# Results for crystals of 5 elements: transverse speed of sound and bulk modulus

We calculate the transverse speed of sound and bulk modulus of 18 crystals of 5 elements with PBEsol, using GPAW, and collect the results in the table below. The mean atomic mass does not come from the calculations. It follows from the formula.

```
crystal                 transverse speed of sound (km/s)  mean atomic mass (u)  bulk modulus (GPa)
YTaSiGeO8 (I-4)                                    3.353                 41.55              219.91
KNaTaNbO6 (Pmmm)                                   4.473                 43.19              197.03
BaSrHfTiO6 (F-43m)                                 3.933                 54.73              177.92
ZrTiSi2N4O2 (P1)                                   3.865                 28.33              111.71
Be2SiGeAsP3 (P1)                                   4.335                 35.82               90.03
ZnBeGaCuS4 (I-4)                                   3.230                 41.99               88.62
Be2SiGeAs3P (P1)                                   3.731                 46.81               82.55
ZnBeGe2As2P2 (C2)                                  3.354                 53.93               79.51
Zn3Al3AsP2S3 (Cm)                                  3.351                 42.51               78.69
ZnInCdCuS4 (I-4)                                   2.328                 60.55               73.21
Ga2AgAsSeS (C222_1)                                2.156                 72.21               69.41
Be2SiSnSb2As2 (P1)                                 2.858                 69.77               64.70
Cu2HgSiTe3S (Cm)                                   1.926                 96.33               59.93
Ba2AlGaSi2H2 (Cm)                                  3.059                 53.69               52.99
ZnCd3Te2SeS (Pm)                                   1.682                 96.11               46.58
CaMgInAgSe4 (I-4)                                  1.385                 75.37               45.67
Mg3CdTe2SeS (Pmm2)                                 1.869                 68.94               44.44
Cs2InAgBr2Cl4 (I4/mmm)                             1.612                 79.01               30.61
```

In most cases a higher transverse speed of sound comes with a higher bulk modulus. A case that does not fit is the comparison of Be2SiGeAsP3 (transverse speed of sound 4.335 km/s, bulk modulus 90.03 GPa) with YTaSiGeO8 (transverse speed of sound 3.353 km/s, bulk modulus 219.91 GPa), where the higher transverse speed of sound is accompanied by a lower bulk modulus. A further exception appears for Ba2AlGaSi2H2 and Ga2AgAsSeS. Although Ba2AlGaSi2H2 has the higher transverse speed of sound, with 3.059 km/s against 2.156 km/s for Ga2AgAsSeS, the calculation gives Ba2AlGaSi2H2 a bulk modulus of 52.99 GPa, which is lower than the 69.41 GPa of Ga2AgAsSeS.